So what we're looking at is outward shift of the neighbours and maximum shift of a host atom for 11 point defects in crystals that contain selenium, all calculated with Stillinger-Weber in LAMMPS 22 Jul 2025.

| crystal | crystal structure | defect | mean outward shift of neighbours (Å) | max. shift of a host atom (Å) |
|---|---|---|---|---|
| Hg3Te2Se | P3m1 | Hg-on-Te antisite (site 2 of 2), cell of 24 atoms | 0.21 | 0.376 |
| Hg6Te3Se2S | P3m1 | Hg-on-Se antisite (site 2 of 2), cell of 36 atoms | 0.35 | 0.361 |
| Zn3Te2Se | P3m1 | Te-on-Se antisite (site 2 of 2), cell of 36 atoms | 0.13 | 0.170 |
| Zn2Cd2SeS3 | P3m1 | Cd-on-Zn antisite (next to 4 S), cell of 32 atoms | 0.12 | 0.152 |
| ZnCd3Se2S2 | P3m1 | Cd-on-Se antisite (next to 1 Cd and 3 Zn), cell of 32 atoms | 0.13 | 0.139 |
| Zn3Hg3Te2Se3S | P31m | Hg-on-Zn antisite, cell of 36 atoms | 0.12 | 0.127 |
| Cd5HgTeSe5 | P3m1 | Te-on-Se antisite (site 5 of 5), cell of 36 atoms | 0.12 | 0.126 |
| Cd4TeSeS2 | Pm | Se-on-Te antisite, cell of 32 atoms | -0.12 | 0.121 |
| Zn2SeS | P3m1 | S-on-Se antisite (site 1 of 2), cell of 32 atoms | -0.07 | 0.074 |
| WTeSe | – | Te-on-Se antisite, sheet, cell of 36 atoms | 0.03 | 0.058 |
| Cd2HgSeS2 | P3m1 | Hg-on-Cd antisite (next to 1 S and 3 Se), cell of 24 atoms | 0.01 | 0.027 |

Now compare maximum shift of a host atom with outward shift of the neighbours: crystals with a larger maximum shift of a host atom mostly have a larger outward shift of the neighbours too. If you compare the Se-on-Te antisite in Cd4TeSeS2 with the Te-on-Se antisite in WTeSe, it goes against the trend. The Se-on-Te antisite in Cd4TeSeS2 has the larger maximum shift of a host atom (0.121 Å against 0.058 Å), and still its outward shift of the neighbours (-0.12 Å) is smaller than that of the Te-on-Se antisite in WTeSe (0.03 Å).